# Sheets that contain indium: mean nearest-neighbour distance, energy above the bulk and band gap

The mean nearest-neighbour distance, energy above the bulk and band gap below were calculated for 10 sheets that contain indium with PBE+D3(BJ), using the unnamed plane-wave code.

```json
[
  {"crystal": "Ga4In2SeS5", "form": "single layer", "mean nearest-neighbour distance (Å)": 2.41, "energy above the bulk (J/m²)": 0.29, "band gap (eV)": 1.86},
  {"crystal": "GaInS2", "form": "2 layers", "mean nearest-neighbour distance (Å)": 2.44, "energy above the bulk (J/m²)": 0.31, "band gap (eV)": 1.42},
  {"crystal": "AlGa2In3Se3S3", "form": "3 layers", "mean nearest-neighbour distance (Å)": 2.49, "energy above the bulk (J/m²)": 0.33, "band gap (eV)": 0.65},
  {"crystal": "Ga3InSe4", "form": "2 layers", "mean nearest-neighbour distance (Å)": 2.49, "energy above the bulk (J/m²)": 0.31, "band gap (eV)": 1.30},
  {"crystal": "ScNb2InSe4S4", "form": "single layer", "mean nearest-neighbour distance (Å)": 2.50, "energy above the bulk (J/m²)": 0.44, "band gap (eV)": 0.00},
  {"crystal": "In2SeS", "form": "single layer", "mean nearest-neighbour distance (Å)": 2.57, "energy above the bulk (J/m²)": 0.29, "band gap (eV)": 1.74},
  {"crystal": "In4TeSeS2", "form": "2 layers", "mean nearest-neighbour distance (Å)": 2.60, "energy above the bulk (J/m²)": 0.29, "band gap (eV)": 1.08},
  {"crystal": "In6TeSe2S3", "form": "2 layers", "mean nearest-neighbour distance (Å)": 2.62, "energy above the bulk (J/m²)": 0.31, "band gap (eV)": 1.05},
  {"crystal": "In3TeSeS", "form": "single layer", "mean nearest-neighbour distance (Å)": 2.64, "energy above the bulk (J/m²)": 0.28, "band gap (eV)": 1.50},
  {"crystal": "In6Te2Se3S", "form": "single layer", "mean nearest-neighbour distance (Å)": 2.66, "energy above the bulk (J/m²)": 0.30, "band gap (eV)": 1.59}
]
```

- The largest band gap belongs to Ga4In2SeS5 (1.86 eV), the smallest to ScNb2InSe4S4 (0.00 eV).
- Crystals with a higher energy above the bulk mostly have a smaller band gap.
- Against this tendency, the energy above the bulk of Ga4In2SeS5 exceeds that of In3TeSeS (0.29 J/m² against 0.28 J/m²), while its band gap is larger: 1.86 eV against 1.50 eV.